# Results for crystals of space group R-3m: densities of states near the Fermi level

The table below lists the densities of states near the Fermi level of 18 crystals of space group R-3m, calculated with LDA in Quantum ESPRESSO. All structures were first relaxed with PBE and then used unchanged in the calculations. The calculations do not produce the mean atomic mass, which is determined by the formula of each crystal.

| crystal | DOS within 0.2 eV of the Fermi level (states/eV per atom) | mean atomic mass (u) |
|---|---|---|
| In2Pd3 | 0.417 | 110 |
| Hf5Al2C3 | 0.270 | 98 |
| HfWC2 | 0.284 | 97 |
| Hf2CN | 0.229 | 96 |
| CoNiMo4 | 1.283 | 84 |
| FePd | 0.940 | 81 |
| Ni4CuAgSn2 | 0.556 | 80 |
| In2Ni3Cu3 | 0.537 | 75 |
| HfSnS4 | 0.569 | 71 |
| MnCuSe2 | 0.304 | 69 |
| TiTaN2 | 0.432 | 64 |
| FeNi | 0.927 | 57 |
| Li3In2 | 0.220 | 50 |
| CoRuSi4 | 0.341 | 45 |
| CrMoC2 | 0.717 | 43 |
| TiMoC2 | 0.340 | 42 |
| Co2Cu3O5 | 1.281 | 39 |
| Ti4CrC5 | 0.311 | 30 |

Sorting by mean atomic mass does not bring the density of states near the Fermi level into any recognisable order. Of the crystals listed, CoNiMo4 has the highest density of states near the Fermi level (1.283 states/eV per atom) and Li3In2 the lowest (0.220 states/eV per atom).